## Electron affinity and band gap across a set of films with (001) faces that contain oxygen

The table lists electron affinity and band gap for 7 films with (001) faces that contain oxygen, all calculated with PW91 in SIESTA.

<table>
<tr><th>crystal</th><th>crystal structure</th><th>film</th><th>electron affinity (eV)</th><th>band gap (eV)</th></tr>
<tr><td>Lu2Sc2SeO5(001)</td><td>–</td><td>12 Å, Se at the surface</td><td>4.366</td><td>0.44</td></tr>
<tr><td>Mg2ZnO3(001)</td><td>Immm</td><td>18.1 Å</td><td>2.576</td><td>1.53</td></tr>
<tr><td>Lu2Sc2SO5(001)</td><td>–</td><td>12 Å, S at the surface</td><td>4.052</td><td>1.59</td></tr>
<tr><td>TiO2(001)</td><td>P4_2/mnm</td><td>5.9 Å</td><td>4.100</td><td>2.66</td></tr>
<tr><td>BaO2(001)</td><td>I4/mmm</td><td>3.5 Å</td><td>1.242</td><td>2.73</td></tr>
<tr><td>MgO(001)</td><td>rock salt</td><td>8.4 Å</td><td>1.369</td><td>3.75</td></tr>
<tr><td>LuScO3(001)</td><td>–</td><td>12 Å, O at the surface</td><td>2.079</td><td>3.87</td></tr>
</table>

On the whole, the crystals with a larger band gap are those with a smaller electron affinity, with some exceptions. Compare TiO2(001) with Mg2ZnO3(001): TiO2(001) has the larger band gap, 2.66 eV against 1.53 eV, and still its electron affinity (4.100 eV) is larger than that of Mg2ZnO3(001) (2.576 eV). In LuScO3(001) versus BaO2(001) the tendency breaks down too. Although LuScO3(001) has the larger band gap, at 3.87 eV against 2.73 eV, the electron affinity of LuScO3(001) (2.079 eV) is larger than that of BaO2(001) (1.242 eV).